Comparing minimum direct gaps across crystals of space group Pmmm

This table lists the minimum direct gaps of 14 crystals of space group Pmmm. The values were calculated with SCAN in VASP 6.6.1. Before these calculations, all structures were relaxed with PBE. The calculations did not produce the mean atomic mass. It was worked out from the formula.

<table>
<tr><th>crystal</th><th>mean atomic mass (u)</th><th>minimum direct gap (eV)</th></tr>
<tr><td>Cs2Sn2I3Br3</td><td>112.4</td><td>0.493</td></tr>
<tr><td>Cs2Pb2I3Br3</td><td>130.1</td><td>1.643</td></tr>
<tr><td>Ge3SnO8</td><td>38.7</td><td>1.233</td></tr>
<tr><td>SrHfSnPbO6</td><td>68.8</td><td>3.741</td></tr>
<tr><td>SiGe2SnO8</td><td>35.0</td><td>1.728</td></tr>
<tr><td>HfSiGe2O8</td><td>40.0</td><td>1.960</td></tr>
<tr><td>ZrGe3O8</td><td>36.4</td><td>1.400</td></tr>
<tr><td>SnSiO4</td><td>35.1</td><td>2.033</td></tr>
<tr><td>ZrSiO4</td><td>30.6</td><td>1.939</td></tr>
<tr><td>BaSrZrPbO6</td><td>61.9</td><td>2.066</td></tr>
<tr><td>TiGe3O8</td><td>32.8</td><td>1.611</td></tr>
<tr><td>ZrSi2PbO8</td><td>40.2</td><td>0.652</td></tr>
<tr><td>Ba2Hf2SO5</td><td>74.4</td><td>2.790</td></tr>
<tr><td>HfGe3O8</td><td>43.7</td><td>1.519</td></tr>
</table>

The minimum direct gap ranges from 0.493 eV for Cs2Sn2I3Br3 to 3.741 eV for SrHfSnPbO6. The mean atomic mass does not show a clear connection to the minimum direct gap here. The mean minimum direct gap differs between two groups. It is 2.502 eV for the 4 crystals that contain hafnium. It is 1.480 eV for the others.